Each row is one of 7 crystals that contain magnesium, with its calculated bulk modulus, shear modulus and mean nearest-neighbour distance. The method was r2SCAN, and the program was VASP.

| crystal | structure | bulk modulus (GPa) | shear modulus (GPa) | mean nearest-neighbour distance (Å) |
|---|---|---|---|---|
| MgBi2O6 | P-42_1m | 131.4 | 57.6 | 2.06 |
| Mg3ZnO4 | P4/mmm | 175.7 | 119.2 | 2.10 |
| Mg3CdO4 | Pm-3m | 160.9 | 96.4 | 2.20 |
| MgHg3Te4 | P-43m | 39.4 | 13.7 | 2.82 |
| Mg2SiGeAs4 | I-4 | 63.1 | 31.0 | 2.43 |
| MgAlGaO4 | Imma | 195.4 | 96.1 | 1.94 |
| MgO | Pm-3n | 105.0 | 36.8 | 1.97 |

At the top for mean nearest-neighbour distance stands MgHg3Te4, with 2.82 Å. At the bottom stands MgAlGaO4, with 1.94 Å. Where the bulk modulus is higher, the mean nearest-neighbour distance is mostly smaller. Exceptions exist. Take Mg3ZnO4: its bulk modulus, 175.7 GPa, is higher than that of MgO, 105.0 GPa. Yet its mean nearest-neighbour distance, 2.10 Å, is larger than that of MgO, 1.97 Å.